The data cover 12 crystals that contain cadmium. Their bulk modulus, mean nearest-neighbour distance, longitudinal speed of sound and shear modulus were computed in the unnamed code at the PBE level.

| crystal | bulk modulus (GPa) | mean nearest-neighbour distance (Å) | longitudinal speed of sound (km/s) | shear modulus (GPa) |
|---|---|---|---|---|
| MgZn3Cd2O6 (P31m) | 111 | 2.019 | 5.3 | 32.07 |
| Zn3CdO4 (P-43m) | 118 | 2.035 | 5.3 | 32.80 |
| MgCd2O3 (P3m1) | 96 | 2.102 | 4.9 | 23.99 |
| Cd2Sn2As3P (C2) | 49 | 2.608 | 3.9 | 23.93 |
| Cd2AgCCl (P4/mmm) | 72 | 2.450 | 3.9 | 23.72 |
| Cd6TeSe2S3 (P31m) | 46 | 2.614 | 3.6 | 15.30 |
| Cd2Bi2O7 (C2/m) | 59 | 2.083 | 3.6 | 17.40 |
| CdSn3Te4 (Pm-3m) | 42 | 3.167 | 3.4 | 23.45 |
| GaInCdSe4 (I-4) | 28 | 2.516 | 3.1 | 16.54 |
| CdTe (zinc blende) | 35 | 2.866 | 3.1 | 13.40 |
| CdTe (NiAs type) | 46 | 3.075 | 2.9 | 7.47 |
| InCd3 (Cu3Au type) | 38 | 3.240 | 2.4 | 4.35 |

The mean longitudinal speed of sound is 4.8 km/s for the 4 crystals that contain oxygen. It is 3.3 km/s for the remaining crystals. In most cases, the crystal with the higher longitudinal speed of sound also has the higher shear modulus. Some pairs break this pattern. Against the trend, the shear modulus of Cd6TeSe2S3 is lower than that of CdSn3Te4, at 15.30 GPa against 23.45 GPa. This holds although the longitudinal speed of sound of Cd6TeSe2S3 is higher, at 3.6 km/s against 3.4 km/s.